# The work function and density of states near the Fermi level of films with (100) faces

Using PW91 in SIESTA 5.4.2, we obtain the work function and density of states near the Fermi level of 17 films with (100) faces. The table below lists the results. The crystal structures come from an earlier relaxation with PBE.

```
crystal,crystal structure,film,work function (eV),DOS within 0.2 eV of the Fermi level (states/eV per atom)
PdPtSi(100),I-4m2,10.2 Å,5.0,0.4
CoNi2Si6(100),I4/mmm,5.7 Å,4.9,0.5
La2NiS4(100),I4/mmm,7.0 Å,4.8,0.6
TiIrSi2(100),Pmn2_1,5.9 Å,4.5,0.6
Ni2SiGe(100),P2_1,9.3 Å,4.5,0.4
Cu2AuSn(100),Ama2,6.7 Å,4.5,0.5
ZrPtSi2(100),Pmn2_1,4.1 Å,4.4,0.5
NiPdGe2(100),Pmn2_1,5.4 Å,4.3,0.4
Co3Ag(100),I4/mmm,5.5 Å,4.3,1.5
TaWSi4(100),C2/m,16.0 Å,4.2,0.4
ZrPtGe2(100),Pmn2_1,6.2 Å,4.2,0.5
CuAgAu2Sn2(100),Immm,6.1 Å,4.2,0.3
TiSi(100),–,"7 Å, Ti at the surface",3.6,0.7
HfTiSi2(100),–,"7 Å, Hf at the surface",3.4,0.6
ZrTiSi2(100),–,"7 Å, Zr at the surface",3.3,0.6
Zr4TiC5(100),C2/m,19.0 Å,3.0,0.3
Sc2Ni2Sn(100),P4/mbm,3.6 Å,2.8,0.8
```

In this table, the work function does not follow the density of states near the Fermi level in any clear way. The mean work function is 3.6 eV among the 5 crystals that contain titanium and 4.3 eV among the others. The work function is largest for PdPtSi(100), at 5.0 eV, and smallest for Sc2Ni2Sn(100), at 2.8 eV.